### Effective hole mass, density and formation energy of crystals of space group I-4m2, calculated values

I computed the effective hole mass, density and formation energy for 13 crystals of space group I-4m2 with r2SCAN, using VASP, and collect the results in the following table. I did not calculate the mean atomic mass. It is fixed by the chemical formula alone.

```
crystal,hole mass (mₑ),density (g/cm³),formation energy (eV/atom),mean atomic mass (u)
Hf2TiSiO8,5.27,6.83,-3.52,46.74
TaNbB2O8,1.87,6.53,-2.85,35.29
YAlGa2N4,0.38,5.99,-0.76,38.92
Cd5Te4Se,0.22,5.64,-0.59,115.14
ZnCd2Te2Se,0.22,5.59,-0.61,104.06
Ga3B2N5,0.51,5.55,-0.62,30.08
BaCaCu4O4,3.69,5.49,-1.51,49.56
Ga2CuAsS2,0.25,4.74,-0.59,57.01
Sc3Ti2N3O4,0.42,4.10,-2.47,28.05
Al3Sb2As,0.21,4.06,-0.35,66.56
Al3SbAs2,0.24,3.91,-0.47,58.76
Al2GaAs2P,0.25,3.83,-0.60,50.75
Si7Ge3,0.19,3.30,0.01,41.45
```

Crystals with a higher formation energy mostly have a lower density. Not every pair follows this. For Cd5Te4Se the formation energy is -0.59 eV/atom and for Sc3Ti2N3O4 it is -2.47 eV/atom, so Cd5Te4Se has the higher formation energy, yet the density of Cd5Te4Se, 5.64 g/cm³, is higher than that of Sc3Ti2N3O4, 4.10 g/cm³.

Among these crystals, the density of Hf2TiSiO8 is highest, at 6.83 g/cm³, while that of Si7Ge3 is lowest, at 3.30 g/cm³. The formation energy is nearly the same for ZnCd2Te2Se and Al2GaAs2P (-0.61 eV/atom and -0.60 eV/atom), yet their densities differ clearly: 5.59 g/cm³ and 3.83 g/cm³.